## Mean nearest-neighbour distance and density across elemental crystals, computed values

The values in the table are computed ones: the mean nearest-neighbour distance and density of 6 elemental crystals, from BLYP runs in Quantum ESPRESSO 7.5.

<table>
<tr><th>crystal</th><th>structure</th><th>mean nearest-neighbour distance (Å)</th><th>density (g/cm³)</th></tr>
<tr><td>Si</td><td>diamond</td><td>2.400</td><td>2.2</td></tr>
<tr><td>C</td><td>diamond</td><td>1.559</td><td>3.4</td></tr>
<tr><td>Fe</td><td>bcc</td><td>2.499</td><td>7.7</td></tr>
<tr><td>Mn</td><td>bcc</td><td>2.454</td><td>8.0</td></tr>
<tr><td>Ru</td><td>bcc</td><td>2.687</td><td>11.2</td></tr>
<tr><td>Ir</td><td>fcc</td><td>2.782</td><td>21.0</td></tr>
</table>

In the mean nearest-neighbour distance column the two ends are Ir and C: Ir has the largest mean nearest-neighbour distance with 2.782 Å, and C the smallest mean nearest-neighbour distance with 1.559 Å. A larger mean nearest-neighbour distance is usually found in the crystals with a higher density, although not in every case. The tendency does not hold for C and Si. The density of C is higher, 3.4 g/cm³ compared with 2.2 g/cm³, but its mean nearest-neighbour distance, 1.559 Å, is smaller than that of Si, 2.400 Å.